## Computed Young's modulus, formation energy and transverse speed of sound of crystals that contain sodium

The table lists Young's modulus, formation energy and transverse speed of sound for 13 crystals that contain sodium, calculated at the SevenNet-l3i5 level with SevenNet 0.13.0.

```
crystal,Young's modulus (GPa),formation energy (eV/atom),transverse speed of sound (km/s)
NaLiB2C2 (P-6m2),246.5,-0.238,6.492
NaAgSe (P4/nmm),27.9,-0.546,1.459
NaInO (P4/mmm),80.6,-0.894,2.621
NaScPd6O8 (Pm-3),88.6,-1.034,2.105
Na7LiO8 (C2/m),53.2,-1.056,2.861
Na2LiRh3O6 (C2/m),128.2,-1.142,2.868
NaLiS (half-Heusler),31.3,-1.147,2.603
NaLi2Rh3O6 (C2/m),112.6,-1.169,2.659
Na6Te2ClO8F (Fm-3m),36.2,-1.573,2.161
Na6Se2ClO8F (Fm-3m),51.2,-1.577,2.706
NaReO4 (I4_1/a),26.2,-1.808,1.401
NaCuF2 (P4/mmm),39.3,-1.818,1.815
NaYZr2O6 (Pmm2),41.9,-3.049,1.875
```

In general, the transverse speed of sound is higher where the Young's modulus is higher. Compare NaScPd6O8 with Na6Se2ClO8F: the Young's modulus is 88.6 GPa against 51.2 GPa, while the transverse speed of sound is 2.105 km/s against 2.706 km/s, so the transverse speed of sound of NaScPd6O8 is lower despite its higher Young's modulus. NaYZr2O6 and NaLiS likewise break the trend. The Young's modulus of NaYZr2O6 is higher, at 41.9 GPa compared with 31.3 GPa, whereas its transverse speed of sound is lower: 1.875 km/s against 2.603 km/s for NaLiS. Among these crystals, the highest Young's modulus belongs to NaLiB2C2 and the lowest Young's modulus to NaReO4. For the 5 crystals that contain lithium, the mean Young's modulus comes to 114.4 GPa, while the other crystals give 49.0 GPa.